# Electron affinity, minimum direct gap and ionisation energy calculated for films that contain selenium

The following table summarizes the electron affinity, minimum direct gap and ionisation energy of 11 films that contain selenium, as calculated with VASP at the HSE06 level. Prior to these calculations, all structures were relaxed at the PBEsol level.

```json
[
  {"crystal": "GeSnTeSe(010)", "crystal structure": "Cm", "film": "10.4 Å", "electron affinity (eV)": 3.9, "minimum direct gap (eV)": 0.924, "ionisation energy (eV)": 4.764},
  {"crystal": "ZrSe2(100)", "crystal structure": "P2_1/c", "film": "12.8 Å", "electron affinity (eV)": 5.0, "minimum direct gap (eV)": 0.964, "ionisation energy (eV)": 5.960},
  {"crystal": "Te5Se(100)", "crystal structure": "C2", "film": "11.8 Å", "electron affinity (eV)": 4.4, "minimum direct gap (eV)": 1.179, "ionisation energy (eV)": 5.432},
  {"crystal": "InCuSe2(110)", "crystal structure": "I-42d", "film": "6.1 Å", "electron affinity (eV)": 4.3, "minimum direct gap (eV)": 1.858, "ionisation energy (eV)": 5.783},
  {"crystal": "ZnHgTeSe(11-20)", "crystal structure": "P3m1", "film": "8.6 Å", "electron affinity (eV)": 4.0, "minimum direct gap (eV)": 1.922, "ionisation energy (eV)": 5.936},
  {"crystal": "SnSeS(110)", "crystal structure": "I4_1md", "film": "5.3 Å", "electron affinity (eV)": 4.4, "minimum direct gap (eV)": 1.960, "ionisation energy (eV)": 6.051},
  {"crystal": "CdSe(10-10)", "crystal structure": "wurtzite", "film": "7.5 Å", "electron affinity (eV)": 4.0, "minimum direct gap (eV)": 2.231, "ionisation energy (eV)": 6.218},
  {"crystal": "ZnCd3Se2S2(010)", "crystal structure": "Cm", "film": "10.3 Å", "electron affinity (eV)": 3.8, "minimum direct gap (eV)": 2.732, "ionisation energy (eV)": 6.515},
  {"crystal": "ZnCdSe2(010)", "crystal structure": "Cm", "film": "8.3 Å", "electron affinity (eV)": 3.6, "minimum direct gap (eV)": 2.768, "ionisation energy (eV)": 6.388},
  {"crystal": "Mg3Hg2SeS4(11-20)", "crystal structure": "R3m", "film": "4.1 Å", "electron affinity (eV)": 3.4, "minimum direct gap (eV)": 2.977, "ionisation energy (eV)": 6.377},
  {"crystal": "GaAgSe2(110)", "crystal structure": "I-42d", "film": "4.2 Å", "electron affinity (eV)": 3.4, "minimum direct gap (eV)": 3.330, "ionisation energy (eV)": 6.648}
]
```

On the whole, crystals with a larger minimum direct gap are found to have a smaller electron affinity. A deviation is observed for SnSeS(110) compared with GeSnTeSe(010). Its minimum direct gap is larger (1.960 eV against 0.924 eV), but its electron affinity (4.4 eV) is larger than that of GeSnTeSe(010) (3.9 eV).